# Crystals of space group P6_3mc: volume per atom, maximum zone-centre phonon frequency without LO shift and elastic constant C44

For 12 crystals of space group P6_3mc, we calculated the volume per atom, maximum zone-centre phonon frequency without LO shift and elastic constant C44 with Stillinger-Weber in LAMMPS 22 Jul 2025, and the results are collected in the table below. Only the mean atomic mass is derived from the formula, not from the calculations.

```
crystal   volume per atom (Å³)  max. phonon at Γ, no LO shift (cm⁻¹)  mean atomic mass (u)  C44 (GPa)
ZnS                       19.7                                474.01                 48.72       20.5
Zn2HgS3                   21.5                                456.26                 71.25       22.0
ZnHgS2                    22.3                                449.50                 82.52       22.9
HgS                       25.1                                349.07                116.33       21.9
Hg2SeS                    26.6                                338.27                128.05       19.2
ZnHgSe2                   25.3                                316.78                105.98       17.4
Zn3Te2Se                  26.5                                309.50                 88.39       25.2
Zn3HgTe4                  29.6                                273.02                113.39       16.8
Zn2HgTe3                  30.0                                271.26                119.02       15.0
Zn2CdTe3                  30.1                                270.78                104.33       16.9
HgZnTe2                   30.9                                265.80                130.29       13.7
Hg3TeSe2                  29.9                                210.35                147.89       15.3
```

A higher elastic constant C44 mostly goes together with a smaller volume per atom. One departure from this trend involves Zn3Te2Se and ZnS: although the elastic constant C44 of Zn3Te2Se is higher (25.2 GPa versus 20.5 GPa), its volume per atom, 26.5 Å³, is larger than that of ZnS, 19.7 Å³.